The band gap and volume per atom given here for 7 crystals of space group Pnma were obtained by calculation, using LDA as implemented in CP2K 2026.2. The mean atomic mass in the table is not a result of the calculations. It follows directly from the chemical formula.

```
crystal  mean atomic mass (u)  band gap (eV)  volume per atom (Å³)
CdSnO3                     56           0.92                11.837
CoP                        45           0.00                10.871
FeP                        43           0.00                10.753
CoSi                       44           0.00                11.037
FeSe                       67           0.00                13.222
ZrGa                       80           0.00                18.287
As2Se3                     77           0.45                22.941
```

Crystals with a higher mean atomic mass mostly have a larger volume per atom as well, though not in every case. Compare CoP with CoSi. Although CoP has the higher mean atomic mass (45 u, against 44 u for CoSi), its volume per atom of 10.871 Å³ is smaller than the 11.037 Å³ of CoSi. The volume per atom ranges from 10.753 Å³ for FeP to 22.941 Å³ for As2Se3.